Crystals that contain aluminium and their Debye temperature and formation energy

The Debye temperature and formation energy were calculated for 17 crystals that contain aluminium. The method is SevenNet-l3i5. The program is SevenNet.

| crystal | structure | elastic Debye temperature (K) | formation energy (eV/atom) |
|---|---|---|---|
| AlGaIn4Bi4P2 | C222 | 155.56 | −0.01 |
| AlSb3As4 | Pmm2 | 203.71 | −0.05 |
| Al2In2As3P | Amm2 | 289.75 | −0.38 |
| Hf8AlGa3 | P422 | 226.15 | −0.38 |
| LaYAl6 | P-6m2 | 257.64 | −0.45 |
| Al2Ga3InP6 | Pm | 390.12 | −0.46 |
| TiNbAlC | P-6m2 | 497.99 | −0.68 |
| Al2Ga3InN6 | P31m | 592.21 | −0.72 |
| YAlGa4N6 | Cm | 520.58 | −0.79 |
| Al12Ni2Rh6IrRu3 | Fmm2 | 391.49 | −0.96 |
| Al2GaInCu4O8 | C2/m | 476.20 | −1.61 |
| Al4Ag3AuO8 | Imm2 | 426.10 | −1.95 |
| AlGaIn2O6 | R3 | 522.89 | −1.96 |
| LaAl2Cu3O6 | C2/m | 459.23 | −2.04 |
| Sc3AlCu2O8 | R-3m | 470.37 | −2.45 |
| MgSc3ZnAlO8 | R3m | 630.97 | −2.99 |
| YScAl2O6 | R3 | 652.45 | −3.15 |

The Debye temperature and the formation energy tend to move in opposite directions. A higher Debye temperature mostly goes with a lower formation energy. The tendency does not hold for Al2Ga3InN6 and LaAl2Cu3O6. The Debye temperature of Al2Ga3InN6 is higher (592.21 K, against 459.23 K for LaAl2Cu3O6). Its formation energy is higher (−0.72 eV/atom, against −2.04 eV/atom).